## Films with (0001) faces: surface energy and mean nearest-neighbour distance

This screening covers 9 films with (0001) faces. For each crystal, the surface energy and mean nearest-neighbour distance were computed at the PBEsol level using VASP.

| crystal | crystal structure | film | surface energy (J/m²) | mean nearest-neighbour distance (Å) |
|---|---|---|---|---|
| VSi2(0001) | P6_222 | 10.5 Å | 2.42 | 2.47 |
| Mg(0001) | R-3m | 20.8 Å | 0.61 | 3.16 |
| K3Sb(0001) | P6_3/mmc | 10.7 Å | 0.20 | 3.53 |
| Ni3S2(0001) | R32 | 4.7 Å | 1.54 | 2.16 |
| Li3Bi(0001) | P6_3/mmc | 16.9 Å | 0.37 | 2.72 |
| Ga2O3(0001) | R-3c | 4.5 Å | 1.19 | 1.83 |
| CoNi3(0001) | P6_3/mmc | 4.0 Å | 2.26 | 2.38 |
| Mg3Au(0001) | P6_3/mmc | 8.5 Å | 0.94 | 2.74 |
| ZnAg3(0001) | P6_3/mmc | 9.3 Å | 0.98 | 2.80 |

Of all crystals listed, K3Sb(0001) has the largest mean nearest-neighbour distance (3.53 Å). Ga2O3(0001) has the smallest mean nearest-neighbour distance (1.83 Å). Mean nearest-neighbour distance and surface energy tend to move in opposite directions. Where the mean nearest-neighbour distance is larger, the surface energy is usually lower. Compare VSi2(0001) with Ga2O3(0001). The mean nearest-neighbour distance is 2.47 Å for VSi2(0001) and 1.83 Å for Ga2O3(0001). The surface energy, however, is 2.42 J/m² for VSi2(0001) and 1.19 J/m² for Ga2O3(0001), so that of VSi2(0001) is higher. ZnAg3(0001) and Li3Bi(0001) likewise depart from the tendency. Of the two, ZnAg3(0001) has the larger mean nearest-neighbour distance (2.80 Å against 2.72 Å). Its surface energy (0.98 J/m²) is still higher than that of Li3Bi(0001) (0.37 J/m²).